## Platinum-doped crystals: change in volume per atom and distance to the site's neighbours from calculation

We calculated the change in volume per atom and distance to the site's neighbours of 8 platinum-doped crystals using SevenNet-0 as implemented in SevenNet. The table below collects the values.

```
crystal    crystal structure                      defect  change in volume (%)  mean distance to neighbours (Å)
NiPdSiGe              Pmc2_1  Pt-doped, cell of 32 atoms                 1.710                             2.52
FeNi3                 I4/mmm  Pt-doped, cell of 32 atoms                 1.272                             2.57
Fe2Co3Ni3              P-4m2  Pt-doped, cell of 32 atoms                 1.118                             2.57
Ru                       hcp  Pt-doped, cell of 36 atoms                 0.685                             2.76
AlFeNiRu               F-43m  Pt-doped, cell of 32 atoms                 0.503                             2.58
PdPb2                 I4/mcm  Pt-doped, cell of 24 atoms                 0.119                             3.00
Mo                       bcc  Pt-doped, cell of 32 atoms                 0.083                             2.74
In4CuAg                 I422  Pt-doped, cell of 24 atoms                -1.752                             2.83
```

Crystals with a larger distance to the site's neighbours mostly had a smaller change in volume per atom. A counterexample came from Pt-doped Ru and Pt-doped AlFeNiRu: with 2.76 Å the distance to the site's neighbours of Pt-doped Ru was larger than the 2.58 Å of Pt-doped AlFeNiRu, but its change in volume per atom of 0.685 % was larger than 0.503 %. For the 4 crystals that contain nickel, the average distance to the site's neighbours was 2.56 Å. The remaining crystals averaged 2.83 Å.